The shear modulus, transverse speed of sound and longitudinal speed of sound of crystals of three elements from calculation

Using UPET, I obtained the shear modulus, transverse speed of sound and longitudinal speed of sound of 21 crystals of three elements at the PET-OMat-S level. These calculated values are listed in the table. The mean atomic mass is given for reference and comes from the chemical formula, not from any calculation.

```
crystal,structure,shear modulus (GPa),transverse speed of sound (km/s),longitudinal speed of sound (km/s),mean atomic mass (u)
Cr3FeC4,Pmmm,167.6,5.10,8.9,32.5
ScAlO3,R3c,97.3,4.95,8.8,24.0
Sc5GaN6,P-62m,72.6,4.29,8.1,31.5
TiNb2Al9,C2/m,88.2,4.62,7.6,39.7
CaMnO3,R-3,60.8,3.92,7.3,28.6
NbCo6Mo,P-6m2,113.9,3.45,6.3,67.8
Nb5MnGe2,P-4m2,72.1,2.92,5.5,83.1
AlIn2P3,I-4m2,36.1,3.02,5.4,58.3
AlW3C2,P6_3/mmc,100.6,2.75,5.2,100.4
Al12Cu3Pt,Im-3m,20.4,2.04,5.2,44.3
NiIrW2,Pmmm,114.7,2.53,4.9,154.6
HfSn5N8,I-4,39.3,2.42,4.8,63.1
InBAs2,P-4m2,34.6,2.51,4.7,68.9
ZnSnH6,Imma,18.3,2.62,4.3,23.8
Ca2GeSn,Amm2,22.7,2.38,4.2,67.9
In2SeS2,C2,19.1,1.93,4.2,74.5
Na2BrCl,P4/mmm,12.8,2.20,3.8,40.3
Ba4Se3S,Pm-3m,21.5,2.15,3.7,102.3
CuPd3Sn4,P-3m1,19.8,1.50,3.6,107.2
GaInSb2,C222,16.1,1.54,3.2,107.0
LiYTe2,R3m,4.2,1.03,2.5,87.8
```

I observe a general tendency for the transverse speed of sound to be higher in crystals whose longitudinal speed of sound is higher, with some exceptions. This does not hold for Al12Cu3Pt and ZnSnH6. Although Al12Cu3Pt has the higher longitudinal speed of sound (5.2 km/s against 4.3 km/s), its transverse speed of sound (2.04 km/s) is lower than that of ZnSnH6 (2.62 km/s). In this set, the longitudinal speed of sound is highest for Cr3FeC4 and lowest for LiYTe2, at 8.9 km/s and 2.5 km/s respectively.